## Crystals of space group R-3m: volume per atom and density

The table covers 7 crystals of space group R-3m. Their volume per atom and density were obtained from calculations with PBEsol in the unnamed plane-wave code. The column for mean atomic mass is derived from the formula alone.

```
crystal,volume per atom (Å³),mean atomic mass (u),density (g/cm³)
MgIn2N2,14.43,56,6.5
NaTiO2,10.35,26,4.1
CuCrO2,10.73,37,5.7
CsPbBr3,40.45,116,4.8
Y,31.08,89,4.8
CrAgO2,11.72,48,6.8
Se,23.22,79,5.6
```

The volume per atom ranges from 10.35 Å³ for NaTiO2 to 40.45 Å³ for CsPbBr3. There is no exception: the order by mean atomic mass matches the order by volume per atom entry for entry. Splitting the table into the 3 crystals that contain oxygen and the rest gives mean volumes per atom of 10.93 Å³ and 27.30 Å³.